Formation energy and volume per atom of crystals that contain palladium from calculation

Calculations with HSE06 in the unnamed code provided the formation energy and volume per atom of the 9 crystals that contain palladium listed here.

| crystal | formation energy (eV/atom) | volume per atom (Å³) |
|---|---|---|
| In7Au4Pd (P-43m) | -0.24 | 23.010 |
| PdGe (zinc blende) | -0.01 | 21.728 |
| InPd2Sn (P4/mmm) | -0.42 | 18.614 |
| TaNbPd2 (Pmma) | -0.45 | 16.378 |
| AgPd (Pmmn) | -0.10 | 16.246 |
| NiCu2Pd3Sn2 (Pmmm) | -0.38 | 14.894 |
| CaPd4O8 (R-3m) | -0.61 | 14.122 |
| Pd2Ir7 (P-31m) | 0.10 | 14.120 |
| Cu7Pd (Fm-3m) | -0.08 | 12.421 |

The formation energy does not follow the volume per atom in any clear way here. The formation energy ranges from -0.61 eV/atom for CaPd4O8 to 0.10 eV/atom for Pd2Ir7.